Films that contain lithium: surface energy, mean nearest-neighbour distance, work function and band gap

The following table gives calculated values of surface energy, mean nearest-neighbour distance, work function and band gap for 17 films that contain lithium. All calculations used PBEsol and were run in GPAW.

| crystal | crystal structure | film | surface energy (J/m²) | mean nearest-neighbour distance (Å) | work function (eV) | band gap (eV) |
|---|---|---|---|---|---|---|
| LiPb(110) | CsCl type | 5.0 Å | 0.519 | 3.018 | 3.40 | 0.0 |
| Na2Li4InSb(10-10) | R-3m | 5.6 Å | 0.524 | 2.825 | 2.94 | 0.0 |
| LiAl3(111) | Cu3Au type | 11.6 Å | 0.895 | 2.805 | 4.04 | 0.0 |
| Li2Mg3Au(10-10) | P-3m1 | 8.0 Å | 0.893 | 2.767 | 3.28 | 0.0 |
| LiYSi(10-10) | P-62m | 12.0 Å | 1.467 | 2.734 | 2.95 | 0.0 |
| LiSc2Pt(110) | Heusler | 9.2 Å | 1.383 | 2.732 | 3.79 | 0.0 |
| LiTlGe(10-10) | P6_3mc | 11.7 Å | 0.517 | 2.726 | 4.15 | 0.0 |
| Li2AlGa2As(11-20) | P3m1 | 6.4 Å | 0.718 | 2.644 | 4.23 | 0.0 |
| Li3Ga2(0001) | R-3m | 4.6 Å | 0.751 | 2.597 | 2.77 | 0.0 |
| LiRh(11-20) | WC type | 6.6 Å | 1.760 | 2.571 | 3.58 | 0.0 |
| LiGa2Ir(110) | Heusler | 10.6 Å | 1.154 | 2.562 | 4.39 | 0.0 |
| Li2GaPt(110) | F-43m | 6.3 Å | 1.089 | 2.520 | 3.74 | 0.0 |
| LiIr3(100) | Imm2 | 4.0 Å | 2.873 | 2.517 | 4.54 | 0.0 |
| Li2AuP(0001) | P6_3/mmc | 7.7 Å | 0.442 | 2.509 | 1.77 | 0.0 |
| Li2AlCuAs2(11-20) | R3m | 6.2 Å | 0.572 | 2.447 | 4.11 | 0.0 |
| LiTiS2(10-10) | P-3m1 | 14.7 Å | 0.717 | 2.423 | 4.64 | 0.0 |
| LiMnAs(100) | P4/nmm | 5.7 Å | 0.835 | 2.414 | 3.33 | 0.0 |

The surface energy ranges from 0.442 J/m² for Li2AuP(0001) to 2.873 J/m² for LiIr3(100). No clear trend connects the work function with the surface energy for these crystals.